Listed here are 10 crystals that contain silicon together with their minimum direct gap, mean nearest-neighbour distance and density. The calculations used r2SCAN as implemented in the unnamed code.

```json
[
  {"crystal": "Si3GeO8 (R3m)", "minimum direct gap (eV)": 5.52, "mean nearest-neighbour distance (Å)": 1.6101, "density (g/cm³)": 2.22},
  {"crystal": "ZrHf2SiO8 (Pmm2)", "minimum direct gap (eV)": 2.44, "mean nearest-neighbour distance (Å)": 1.9713, "density (g/cm³)": 7.83},
  {"crystal": "Lu2Si3N4O3 (P-42_1m)", "minimum direct gap (eV)": 3.79, "mean nearest-neighbour distance (Å)": 1.7798, "density (g/cm³)": 6.52},
  {"crystal": "Si5Sn (P3m1)", "minimum direct gap (eV)": 0.69, "mean nearest-neighbour distance (Å)": 2.3882, "density (g/cm³)": 3.21},
  {"crystal": "Si3GeO8 (P-4m2)", "minimum direct gap (eV)": 5.58, "mean nearest-neighbour distance (Å)": 1.6112, "density (g/cm³)": 2.22},
  {"crystal": "HfSiO4 (P-3m1)", "minimum direct gap (eV)": 4.36, "mean nearest-neighbour distance (Å)": 1.7363, "density (g/cm³)": 3.37},
  {"crystal": "OsSi (P2_13)", "minimum direct gap (eV)": 0.70, "mean nearest-neighbour distance (Å)": 2.3737, "density (g/cm³)": 13.46},
  {"crystal": "Si3Ge2 (C2/m)", "minimum direct gap (eV)": 1.00, "mean nearest-neighbour distance (Å)": 2.3729, "density (g/cm³)": 3.61},
  {"crystal": "Si4GeC5 (P3m1)", "minimum direct gap (eV)": 3.27, "mean nearest-neighbour distance (Å)": 1.8936, "density (g/cm³)": 3.82},
  {"crystal": "Sr3SiS (P3m1)", "minimum direct gap (eV)": 0.93, "mean nearest-neighbour distance (Å)": 3.0444, "density (g/cm³)": 3.06}
]
```

Crystals with a larger mean nearest-neighbour distance mostly have a smaller minimum direct gap. The trend does not hold for Si3GeO8 (P-4m2) and Si3GeO8 (R3m). Although the mean nearest-neighbour distance of Si3GeO8 (P-4m2) is larger (1.6112 Å versus 1.6101 Å), its minimum direct gap is larger (5.58 eV versus 5.52 eV). Split by whether they contain oxygen, the crystals differ in mean minimum direct gap: 4.34 eV for those 5, 1.32 eV for the others.